For 14 point defects in crystals that contain germanium, the change in volume per atom, substitution energy and distance to the site's neighbours listed in the table are results of calculations carried out with GPAW at the PBEsol level.

| crystal | crystal structure | defect | change in volume (%) | substitution energy (eV) | mean distance to neighbours (Å) |
|---|---|---|---|---|---|
| Si3Ge2C | I-4m2 | B-doped, cell of 30 atoms | 1.03 | −1.01 | 2.130 |
| Si5Ge3 | Pmm2 | P-doped, +1.5% biaxial strain in the (001) plane, cell of 32 atoms | −1.10 | 0.27 | 2.356 |
| Ge3TeSeS | P3m1 | Al-doped, cell of 24 atoms | −1.40 | −0.42 | 2.598 |
| SiGe | Imm2 | As-doped, −1% biaxial strain in the (001) plane, cell of 32 atoms | 0.24 | 0.32 | 2.451 |
| Si2GeSn | P-4m2 | Sb-doped, +2% biaxial strain in the (001) plane, cell of 32 atoms | −0.26 | 0.55 | 2.612 |
| Si7Ge | P-43m | Al-doped, cell of 32 atoms | 0.75 | 0.75 | 2.433 |
| Co4Si3Ge | R3 | In-doped, cell of 32 atoms | 1.95 | 1.62 | 2.636 |
| Ta3SiGe5 | C2 | Hf-doped, cell of 27 atoms | 0.91 | −0.64 | 2.795 |
| SiGe2Sn | R3m | Al-doped, cell of 28 atoms | −1.61 | 0.01 | 2.457 |
| Si3Ge5 | R3m | B-doped, cell of 32 atoms | −2.63 | 0.94 | 2.150 |
| SiGe3 | P6_3mc | B-doped, −1.6% biaxial strain in the (0001) plane, cell of 32 atoms | −1.13 | 0.57 | 2.120 |
| SnGeSiC | P3m1 | Bi-doped, cell of 36 atoms | 1.45 | 1.34 | 2.460 |
| Ge3N4 | I-43d | Hf-doped, cell of 28 atoms | 2.62 | −2.71 | 2.026 |
| Co8Si7Ge | R3 | Fe-doped, cell of 32 atoms | 0.13 | 0.30 | 2.532 |

Of the crystals in the table, In-doped Co4Si3Ge has the highest substitution energy, at 1.62 eV, while Hf-doped Ge3N4 has the lowest, at −2.71 eV. No consistent connection between the distance to the site's neighbours and the substitution energy emerges from these data.

The energies of the defects, all of which are neutral, are given for the exchange of atoms with the pure elements.